# Ionisation energy and electron affinity for a set of films with (001) faces

For 18 films with (001) faces, I calculated the ionisation energy and electron affinity with r2SCAN in VASP 6.6.1. The results are in the table below. The structures were not relaxed in these calculations but had been relaxed with PBEsol before.

| crystal | crystal structure | film | ionisation energy (eV) | electron affinity (eV) |
|---|---|---|---|---|
| AgF(001) | rock salt | 12.2 Å | 5.506 | 5.5 |
| VO2(001) | P4_2/mnm | 4.2 Å | 5.114 | 5.0 |
| Ag2Te(001) | P2_1/c | 15.2 Å | 4.173 | 4.1 |
| CaTe(001) | rock salt | 9.4 Å | 4.828 | 2.7 |
| SiGeO4(001) | P2_1/c | 9.3 Å | 7.557 | 4.3 |
| RbFeS2(001) | C2/c | 9.5 Å | 4.776 | 4.6 |
| Hf2SeO3(001) | – | 10 Å, Se at the surface | 6.531 | 4.0 |
| KSbF6(001) | Fm-3m | 9.0 Å | 10.273 | 4.0 |
| SrS(001) | rock salt | 17.9 Å | 4.753 | 1.9 |
| ScN(001) | rock salt | 6.7 Å | 3.615 | 3.1 |
| ZrGeSO3(001) | – | 10 Å, S at the surface | 6.282 | 4.8 |
| BaH2(001) | Pnma | 3.9 Å | 3.910 | 1.0 |
| Si(001) | diamond | 9.5 Å, H-capped | 5.257 | 3.7 |
| PbTe(001) | rock salt | 19.3 Å | 4.700 | 3.5 |
| FeSbTe(001) | P2_1/c | 11.7 Å | 4.749 | 4.7 |
| Rh4BiAs3Te4(001) | – | 12 Å, Bi at the surface | 4.562 | 4.4 |
| CaSe(001) | rock salt | 8.8 Å | 4.962 | 2.3 |
| NaBr(001) | rock salt | 8.9 Å | 6.672 | 1.5 |

Of the crystals in the table, AgF(001) has the largest electron affinity, at 5.5 eV, and BaH2(001) has the smallest electron affinity, at 1.0 eV. As far as this table shows, the electron affinity gives no clear indication of the ionisation energy. Of the crystals in the table, 4 contain oxygen. Their mean electron affinity is 4.5 eV, while that of the others is 3.4 eV.